**Fermi velocity and net spin moment per atom across a set of crystals of space group P3m1**

The table lists 10 crystals of space group P3m1 together with their Fermi velocity and net spin moment per atom, as calculated with r2SCAN in GPAW. The crystal structures were relaxed beforehand with PBEsol. We did not calculate the mean atomic mass. It is simply worked out from the formula.

| crystal | mean Fermi velocity (×10⁵ m/s) | net moment per atom (μB) | mean atomic mass (u) |
|---|---|---|---|
| Co2NCl | 2.52 | 0.82 | 41.8 |
| AlCo | 2.73 | 0.77 | 43.0 |
| Co2BrN | 2.05 | 0.99 | 52.9 |
| MnCoNi2 | 3.04 | 1.54 | 57.8 |
| Co2NiRu | 2.92 | 1.02 | 69.4 |
| VMnSbAs | 3.15 | 1.11 | 75.6 |
| MnCoRu2 | 3.62 | 0.99 | 79.0 |
| VMnBiAs | 3.04 | 1.15 | 97.4 |
| MnFePt | 4.67 | 2.28 | 102.0 |
| MnCoPt2 | 6.22 | 1.55 | 126.0 |

On the whole, the net spin moment per atom follows the mean atomic mass upward, although some crystals may not fit the trend. A case that breaks the pattern is MnCoRu2 next to MnCoNi2. Its mean atomic mass is higher, 79.0 u compared with 57.8 u, and still its net spin moment per atom is smaller, 0.99 μB compared with 1.54 μB. If we take only the 6 crystals that contain manganese, their mean net spin moment per atom is 1.44 μB, while the rest of the table averages 0.90 μB.